### Calculated mean nearest-neighbour distance and maximum atomic spin moment of films with (010) faces

The 7 films with (010) faces in the table were treated with PBE in VASP 6.6.1, and their mean nearest-neighbour distance and maximum atomic spin moment are given as calculated.

```
crystal        crystal structure    film  mean nearest-neighbour distance (Å)  max. spin moment of an atom (μB)
FeNiB2(010)                 Amm2   5.8 Å                                1.917                             2.002
FeCo(010)                   Cmmm   4.0 Å                                2.387                             2.827
Co3NiCu(010)                Imm2   5.3 Å                                2.432                             1.882
Fe5Ni(010)                  Cmmm  12.1 Å                                2.445                             2.767
AlCo(010)                   C2/m   5.8 Å                                2.451                             1.243
Co2Rh(010)                  Immm   5.4 Å                                2.515                             1.942
Na2MnCl4(010)               Pbam  12.0 Å                                2.584                             4.462
```

Ranked by maximum atomic spin moment, the crystals show no orderly sequence in mean nearest-neighbour distance. Na2MnCl4(010) has the largest mean nearest-neighbour distance in the table, at 2.584 Å, and FeNiB2(010) the smallest, at 1.917 Å.